**Results for crystals of three elements: density, minimum direct gap and mean nearest-neighbour distance**

Here we turn to 9 crystals of three elements. Their density, minimum direct gap and mean nearest-neighbour distance, as listed in the table, come from calculations with PBE+D3(BJ) performed in VASP. Unlike the other columns, the mean atomic mass requires no calculation, since it is fixed by the formula.

| crystal | structure | mean atomic mass (u) | density (g/cm³) | minimum direct gap (eV) | mean nearest-neighbour distance (Å) |
|---|---|---|---|---|---|
| ZnPbSe2 | P-6m2 | 107.63 | 5.8 | 0.2 | 2.58 |
| ZrPtS4 | P3m1 | 69.09 | 5.6 | 1.2 | 2.47 |
| ScSbI6 | R3 | 116.01 | 5.0 | 2.1 | 2.90 |
| Zn2PI | P3m1 | 72.16 | 4.7 | 0.8 | 2.41 |
| CdSnBr6 | R3 | 88.82 | 4.7 | 1.9 | 2.67 |
| TaAsF8 | Cmmm | 40.79 | 4.5 | 2.8 | 1.90 |
| AlAuCl4 | C2/m | 60.96 | 4.4 | 1.8 | 2.39 |
| ScB2N3 | Cm | 18.10 | 3.5 | 0.5 | 1.58 |
| TiH2Br2 | Cmmm | 41.94 | 3.2 | 0.7 | 2.05 |

The table shows a general tendency for the mean atomic mass to rise with the density, even if individual crystals depart from it. The tendency is not without exceptions. Thus ZrPtS4 has a higher density than CdSnBr6 (5.6 g/cm³ against 4.7 g/cm³), yet its mean atomic mass is lower: 69.09 u compared with 88.82 u. Of the two, CdSnBr6 has both the heavier atoms and the lower density. The volume per atom resolves this: 31.29 Å³ for CdSnBr6, 20.36 Å³ for ZrPtS4. With density defined as mass over volume per atom, the larger room per atom in CdSnBr6 accounts for the difference. At the upper end of the density values stands ZnPbSe2 with 5.8 g/cm³. The lower end is held by TiH2Br2, with 3.2 g/cm³.